Here I have collected change in volume per atom and distance to the site's neighbours for 13 bismuth-doped crystals. All values were calculated with PBE, using the unnamed code.

| crystal | crystal structure | defect | change in volume (%) | mean distance to neighbours (Å) |
|---|---|---|---|---|
| ZrRuO4 | Cmmm | Bi-doped, cell of 24 atoms | 5.04 | 2.2410 |
| V2H | C2/m | Bi-doped, cell of 36 atoms | 4.75 | 2.7586 |
| TiCoSi | P-62m | Bi-doped, cell of 27 atoms | 3.95 | 2.7067 |
| Si4GeSn3 | Cm | Bi-doped, cell of 32 atoms | 2.43 | 2.8072 |
| Ga4FeAgSe8 | C2 | Bi-doped, cell of 28 atoms | 2.25 | 2.7934 |
| Si2Ge13Sn | P3m1 | Bi-doped, cell of 48 atoms | 1.83 | 2.8029 |
| CdHgTeSe | R3m | Bi-doped, cell of 28 atoms | 1.60 | 2.8626 |
| BeCdTeSe | P3m1 | Bi-doped, cell of 36 atoms | 1.48 | 2.4523 |
| Sn3Te2S | P-3m1 | Bi-doped, cell of 24 atoms | 0.95 | 3.1975 |
| GaAs | wurtzite | Bi-doped, −1.2% biaxial strain in the (0001) plane, cell of 72 atoms | 0.45 | 2.6550 |
| SnPb3Te3Se | P4/mmm | Bi-doped, cell of 32 atoms | 0.13 | 3.1687 |
| ZrTiPb2O6 | Pmm2 | Bi-doped, cell of 30 atoms | -0.77 | 2.3012 |
| TeSe5 | P1 | Bi-doped, cell of 30 atoms | -1.69 | 2.7563 |

In this table I see no clear relation between distance to the site's neighbours and change in volume per atom. Bi-doped V2H and Bi-doped TeSe5 are almost equal in distance to the site's neighbours, at 2.7586 Å and 2.7563 Å, but clearly apart in change in volume per atom, at 4.75 % and -1.69 %. Taking the 5 crystals that contain tellurium separately, their mean change in volume per atom comes to 0.49 %, while the others average 2.49 %.